Crystals of three elements: net spin moments per atom

Given below are net spin moments per atom of 9 crystals of three elements, as calculated with PW91 using GPAW. Relaxation of the structures was done earlier, with PBE, a different method. The mean atomic mass is not a calculated result. It follows from the formula.

| crystal | mean atomic mass (u) | net moment per atom (μB) |
|---|---|---|
| KFeF3 (cubic perovskite) | 30.4 | 0.0 |
| HfMoSe4 (P-4m2) | 98.4 | 0.3 |
| LaCrO3 (R-3c) | 47.8 | 0.0 |
| MnFe2O4 (spinel) | 32.9 | 1.6 |
| CeAl2Ga2 (I4/mmm) | 66.7 | 0.1 |
| TiMnCo2 (Heusler) | 55.2 | 1.2 |
| Fe4BiP (P4mm) | 77.2 | 0.0 |
| Ru4SiGe (P-6m2) | 84.2 | 0.2 |
| Fe4SbP (P4mm) | 62.7 | 0.0 |

The net spin moment per atom and the mean atomic mass vary independently of each other in this set, as far as can be seen.